Band gaps of crystals of space group R-3c

Here we compare band gaps for 11 crystals of space group R-3c. The values come from calculations with HSE06@PBE, run in GPAW 26.7.0. Structure relaxation was done separately, with PBEsol. One column is different. The mean atomic mass comes from the formula, not from the calculations.

| crystal | mean atomic mass (u) | band gap (eV) |
|---|---|---|
| Al2Se3 | 58.2 | 2.16 |
| IrF3 | 62.3 | 2.99 |
| SO3 | 20.0 | 3.42 |
| AlH3 | 7.5 | 3.63 |
| Ca4PdO6 | 33.0 | 3.64 |
| Cs6Cl4O | 86.8 | 3.71 |
| TaAgO3 | 67.4 | 3.76 |
| CaGeO3 | 32.1 | 4.65 |
| CaSiO3 | 23.2 | 5.46 |
| LuBO3 | 46.8 | 7.17 |
| CaCO3 | 20.0 | 7.19 |

Of all the crystals here, CaCO3 has the largest band gap. Its value is 7.19 eV. The smallest band gap is that of Al2Se3, 2.16 eV. Knowing the band gap of a crystal here does not help predict its mean atomic mass. Group the crystals by whether they contain oxygen. There are 8 that do, with a mean band gap of 4.88 eV. The others have a mean of 2.93 eV. Here is a group series: CaCO3 7.19 eV, CaSiO3 5.46 eV, CaGeO3 4.65 eV. The band gap decreases from each crystal to the next.